The table lists the mean nearest-neighbour distance and density of states near the Fermi level of 8 crystals that contain boron, calculated with r2SCAN in VASP.

```
crystal	mean nearest-neighbour distance (Å)	DOS within 0.2 eV of the Fermi level (states/eV per atom)
B2SbN (R3m)	1.787	0.168
LuB6 (Pm-3m)	1.810	0.113
TaBC2 (P3m1)	1.859	0.424
SrHfB2C2 (P-3m1)	2.028	0.162
TiB (Pnma)	2.081	0.459
OsRe2B2 (P4/mbm)	2.140	0.523
Sc2Ge2B (I4/mmm)	2.236	0.486
Hf3TiB4 (Cmmm)	2.347	0.499
```

As a tendency, crystals whose density of states near the Fermi level is higher also have a larger mean nearest-neighbour distance. A counterexample is B2SbN, whose density of states near the Fermi level of 0.168 states/eV per atom is higher than the 0.113 states/eV per atom of LuB6, while its mean nearest-neighbour distance, 1.787 Å, is smaller than the 1.810 Å found for LuB6. At the extremes of mean nearest-neighbour distance stand Hf3TiB4 with 2.347 Å and B2SbN with 1.787 Å.